We calculate the effective electron mass and effective hole mass of 11 crystals that contain lithium with PW91, running SIESTA 5.4.2, and collect the results in this table. A prior relaxation with PBEsol provides the crystal structures for these calculations. Unlike the other columns, the mean atomic mass follows from the formula rather than from the calculations.

| crystal | structure | electron mass (mₑ) | mean atomic mass (u) | hole mass (mₑ) |
|---|---|---|---|---|
| Li4BrCl3 | P4/mmm | 0.43 | 26.75 | 0.67 |
| Li2LuBiS4 | C2/m | 0.38 | 65.76 | 0.83 |
| RbLiTaNbO6 | R3m | 0.76 | 46.23 | 1.52 |
| KLiTaNbO6 | R3 | 0.73 | 41.59 | 1.54 |
| Cs2LiAgCl4 | P4mm | 0.39 | 65.30 | 1.57 |
| Cs4Li2GaInCl12 | I4/mmm | 0.63 | 57.77 | 1.68 |
| CsLiTaNbO6 | R3m | 1.03 | 50.97 | 1.69 |
| Li2TaNbO6 | R-3 | 0.61 | 38.37 | 1.73 |
| Li2NbBiO6 | R-3 | 0.72 | 41.18 | 2.15 |
| Li2NbSbO6 | R-3 | 0.70 | 32.45 | 2.23 |
| Cs2LiInCl4 | P4mm | 0.57 | 66.17 | 3.01 |

Cs2LiInCl4 has the largest effective hole mass in the table, at 3.01 mₑ, and Li4BrCl3 has the smallest, at 0.67 mₑ. We see no clear link between the effective electron mass and the effective hole mass across this table.